### Calculated values for point defects in crystals that contain magnesium: maximum atomic spin moment and gap between filled and empty levels

Each of the 20 point defects in crystals that contain magnesium in the table has been treated with r2SCAN+D3(BJ)-ATM in the unnamed plane-wave code, and the maximum atomic spin moment and gap between filled and empty levels given there are the results of these calculations.

| crystal | crystal structure | defect | max. spin moment of an atom (μB) | gap between filled and empty levels (eV) |
|---|---|---|---|---|
| MgO | rock salt | Pt-doped, cell of 54 atoms | 1.280 | 1.74 |
| MgWO4 | P2/c | Cu-doped, cell of 24 atoms | 0.723 | 0.50 |
| MgSb2O6 | P4_2/mnm | N-doped, cell of 36 atoms | 0.697 | 1.91 |
| MgGa2GeN4 | I-4 | Ge vacancy, cell of 39 atoms | 0.622 | 0.79 |
| MgZnSi2N4 | Pc | Si vacancy (site 1 of 2), cell of 31 atoms | 0.565 | 0.47 |
| Mg5ZnO6 | Amm2 | Au-doped, cell of 48 atoms | 0.420 | 0.80 |
| MgAl2O4 | Cmcm | As-doped, cell of 70 atoms | 0.376 | 1.51 |
| MgZnO2 | Pmc2_1 | Ag-doped, cell of 32 atoms | 0.317 | 0.26 |
| MgInAg2F7 | Imma | Cd-doped, cell of 44 atoms | 0.310 | 0.00 |
| MgZn2O3 | Pmm2 | 6.25% Ag | 0.280 | 0.00 |
| Mg2SiO4 | P-3m1 | 25% In | 0.270 | 0.00 |
| Mg2Zn4Te5Se | P3m1 | Zn-on-Te antisite (site 5 of 5), cell of 36 atoms | 0.218 | 0.00 |
| MgCu2SiS4 | Pmn2_1 | Sb-doped, cell of 32 atoms | 0.177 | 0.28 |
| MgAlInSe4 | I-4 | Ge-doped, cell of 56 atoms | 0.171 | 0.35 |
| MgGeP2 | I-42d | Bi-doped, cell of 40 atoms | 0.167 | 0.00 |
| Mg2PN3 | Cmc2_1 | Se-doped, cell of 36 atoms | 0.096 | 0.63 |
| MgO2 | Pa-3 | Li-doped, cell of 48 atoms | 0.070 | 0.00 |
| Mg2AlAgS4 | I-42m | Na-doped, cell of 40 atoms | 0.066 | 0.00 |
| La2MgGeO6 | R-3 | Al-doped, cell of 40 atoms | 0.063 | 0.00 |
| MgSiO3 | Cmcm | In-doped, cell of 60 atoms | 0.050 | 0.00 |

A larger maximum atomic spin moment generally goes along with a larger gap between filled and empty levels in this table. The tendency is not without exceptions. Thus Cd-doped MgInAg2F7 has a larger maximum atomic spin moment than Se-doped Mg2PN3 (0.310 μB against 0.096 μB), yet its gap between filled and empty levels is smaller: 0.00 eV compared with 0.63 eV. In the case of Cu-doped MgWO4 and As-doped MgAl2O4, the trend fails as well. With 0.723 μB, the maximum atomic spin moment of Cu-doped MgWO4 is larger than that of As-doped MgAl2O4 (0.376 μB), whereas the gap between filled and empty levels of Cu-doped MgWO4, at 0.50 eV, is smaller than the 1.51 eV of As-doped MgAl2O4.